## Progress table: mean nearest-neighbour distance, minimum direct gap, effective electron mass and density of crystals that contain hafnium

In this round I calculated mean nearest-neighbour distance, minimum direct gap, effective electron mass and density for 10 crystals that contain hafnium using the unnamed plane-wave code with r2SCAN+rVV10, and I list the values here.

| crystal | structure | mean nearest-neighbour distance (Å) | minimum direct gap (eV) | electron mass (mₑ) | density (g/cm³) |
|---|---|---|---|---|---|
| Lu2Hf2O7 | Fd-3m | 2.11 | 3.11 | 0.54 | 9.86 |
| HfZnO3 | R-3 | 2.03 | 4.87 | 0.40 | 8.49 |
| La2HfPbO6 | R-3 | 2.18 | 2.82 | 1.49 | 7.91 |
| HfAl2SnO6 | P4/mmm | 1.97 | 2.53 | 0.53 | 7.46 |
| Ba2HfTiO6 | Pmm2 | 2.14 | 3.07 | 1.81 | 7.24 |
| SrHfAl2O6 | P4/mmm | 1.97 | 3.25 | 0.59 | 6.99 |
| SrHfAl2O6 | R32 | 1.95 | 4.38 | 0.74 | 6.84 |
| HfPdS4 | P2/m | 2.44 | 0.73 | 0.44 | 5.59 |
| Mg4HfSnO8 | C2/m | 2.02 | 3.82 | 0.37 | 5.37 |
| HfTi2GeS8 | Pmm2 | 2.37 | 0.56 | 0.99 | 3.92 |

I find the largest mean nearest-neighbour distance for HfPdS4, at 2.44 Å, and the smallest mean nearest-neighbour distance for SrHfAl2O6 (R32), at 1.95 Å. On the whole, a smaller mean nearest-neighbour distance is mostly found in the crystals whose minimum direct gap is larger.

I note an exception in Lu2Hf2O7 compared with HfAl2SnO6: its minimum direct gap is larger (3.11 eV versus 2.53 eV), while its mean nearest-neighbour distance is larger (2.11 Å versus 1.97 Å). I see a further case with HfZnO3 and SrHfAl2O6 (P4/mmm): HfZnO3 has the larger minimum direct gap (4.87 eV, compared with 3.25 eV for SrHfAl2O6 (P4/mmm)), but its mean nearest-neighbour distance is larger, at 2.03 Å against 1.97 Å.

I should add that these calculations say nothing about whether every one of these crystals can be made. Some exist only on paper.